Calculated maximum atomic spin moment, maximum shift of a host atom and gap between filled and empty levels for point defects in crystals that contain bromine

Calculations with PBEsol in Quantum ESPRESSO supplied the maximum atomic spin moment, maximum shift of a host atom and gap between filled and empty levels shown for the 9 point defects in crystals that contain bromine in this table.

| crystal | crystal structure | defect | max. spin moment of an atom (μB) | max. shift of a host atom (Å) | gap between filled and empty levels (eV) |
|---|---|---|---|---|---|
| CaBrF | P4/nmm | Br vacancy, cell of 23 atoms | 0.03 | 0.0 | 0.195 |
| RbBr | rock salt | Br vacancy, cell of 31 atoms | 0.02 | 0.0 | 0.022 |
| K2BrCl | P4/mmm | Br vacancy, cell of 31 atoms | 0.02 | 0.0 | 0.194 |
| CsBrF4 | Immm | Cs vacancy, cell of 23 atoms | 0.06 | 0.2 | 0.000 |
| KBr | CsCl type | H interstitial, cell of 33 atoms | 0.50 | 0.3 | 1.296 |
| Ba2CuBrO2 | R-3m | Ba vacancy, cell of 23 atoms | 0.27 | 0.4 | 0.106 |
| Ca2BrN | R-3m | Br interstitial, +2.25% biaxial strain in the (0001) plane, cell of 29 atoms | 0.60 | 0.5 | 1.124 |
| Pb2BrClF2 | P4mm | Pb-on-Br antisite, cell of 24 atoms | 0.18 | 0.6 | 0.000 |
| Cs2BrCl | P4/mmm | Cl interstitial, +1.2% biaxial strain in the (001) plane, cell of 33 atoms | 0.35 | 0.7 | 0.423 |

Taking only the 3 crystals that contain fluorine, the maximum atomic spin moment averages 0.09 μB, whereas the others average 0.29 μB. The maximum atomic spin moment and the maximum shift of a host atom move largely in step, and a larger maximum shift of a host atom is found mostly among the crystals whose maximum atomic spin moment is larger. Not every pair follows it, however. For the H interstitial in KBr the maximum atomic spin moment is 0.50 μB and for the Pb-on-Br antisite in Pb2BrClF2 it is 0.18 μB, so the H interstitial in KBr has the larger maximum atomic spin moment, but its maximum shift of a host atom of 0.3 Å is smaller than the 0.6 Å found for the Pb-on-Br antisite in Pb2BrClF2.